The table lists the electron affinity, ionisation energy and minimum direct gap of 12 films with (110) faces that contain phosphorus, calculated with HSE06@PBE in GPAW. Structural relaxation preceded the calculations and was done with PBEsol.

| crystal | crystal structure | film | electron affinity (eV) | ionisation energy (eV) | minimum direct gap (eV) |
|---|---|---|---|---|---|
| In5P3N2(110) | – | 10 Å, N at the surface | 5.046 | 5.2 | 0.2 |
| ZnSnSbP(110) | – | 9 Å, P at the surface | 4.400 | 5.1 | 0.9 |
| BeSnP2(110) | I-42d | 7.6 Å | 4.347 | 5.6 | 1.7 |
| CdGeP2(110) | I-42d | 8.1 Å | 4.227 | 5.7 | 1.7 |
| InP(110) | – | 10 Å, P at the surface | 3.881 | 5.6 | 1.8 |
| LiZnP(110) | – | 8 Å, Li at the surface | 2.507 | 4.5 | 2.3 |
| GaInP2(110) | I-42d | 8.0 Å | 3.747 | 5.7 | 2.3 |
| BP(110) | zinc blende | 6.4 Å | 4.761 | 6.2 | 2.4 |
| GaP(110) | zinc blende | 11.5 Å | 3.970 | 5.7 | 2.4 |
| AlP(110) | zinc blende | 3.9 Å | 3.491 | 6.5 | 3.2 |
| Na2PS3(110) | C2/m | 16.7 Å | 1.767 | 5.7 | 4.2 |
| GaPO4(110) | C222_1 | 5.0 Å | 3.330 | 9.7 | 6.4 |

GaPO4(110) has the highest ionisation energy in the table (9.7 eV). The lowest ionisation energy is found for LiZnP(110) (4.5 eV). Sorted by minimum direct gap, the crystals fall roughly into the same order by ionisation energy. A larger minimum direct gap usually comes with a higher ionisation energy. LiZnP(110) and BeSnP2(110) run against this tendency. Although the minimum direct gap of LiZnP(110) is larger, 2.3 eV as against 1.7 eV, its ionisation energy (4.5 eV) is lower than that of BeSnP2(110) (5.6 eV). The 3 crystals that contain gallium have a mean ionisation energy of 7.0 eV. For the others the mean is 5.6 eV.